# Table of surface energy and mean nearest-neighbour distance for films that contain aluminium

The table lists the surface energy and mean nearest-neighbour distance of 12 films that contain aluminium. All values were calculated with SevenNet-0 in SevenNet.

| crystal | crystal structure | film | surface energy (J/m²) | mean nearest-neighbour distance (Å) |
|---|---|---|---|---|
| Zn2Al5(100) | C2/m | 9.4 Å | 0.59 | 2.695 |
| Al2Ga2InSb5(11-20) | R3m | 6.7 Å | 0.37 | 2.681 |
| Al5GaAs6(100) | C2/m | 13.4 Å | 0.21 | 2.541 |
| AlNiAg(110) | I4mm | 6.4 Å | 1.30 | 2.480 |
| Al3NiCuIr(110) | P4mm | 4.2 Å | 1.39 | 2.478 |
| Al3NiPt(11-20) | P3m1 | 4.1 Å | 1.28 | 2.450 |
| Al6Co2NiRu3(10-10) | P-3m1 | 7.1 Å | 2.34 | 2.427 |
| Al2CoCu(010) | Pmc2_1 | 5.1 Å | 1.64 | 2.377 |
| Al3Ni2(10-10) | P-3m1 | 7.0 Å | 1.71 | 2.369 |
| Al2AsP(11-20) | R3m | 7.9 Å | 0.69 | 2.365 |
| Mn2AlB2(100) | Cmmm | 8.6 Å | 2.51 | 2.009 |
| AlAsN2O(010) | Cc | 8.7 Å | 1.44 | 1.745 |

The table shows a tendency. A higher surface energy usually comes with a smaller mean nearest-neighbour distance. Al3NiCuIr(110) does not fit this pattern when set beside Al2AsP(11-20). Its surface energy is higher, 1.39 J/m² against 0.69 J/m². Its mean nearest-neighbour distance is larger, 2.478 Å against 2.365 Å.

A further exception involves Al6Co2NiRu3(10-10) and AlAsN2O(010). The surface energy is 2.34 J/m² for Al6Co2NiRu3(10-10) and 1.44 J/m² for AlAsN2O(010). So Al6Co2NiRu3(10-10) has the higher surface energy. Its mean nearest-neighbour distance of 2.427 Å is nevertheless larger than the 1.745 Å of AlAsN2O(010). Sorted by surface energy, the table starts with Al5GaAs6(100) at 0.21 J/m². It ends with Mn2AlB2(100) at 2.51 J/m².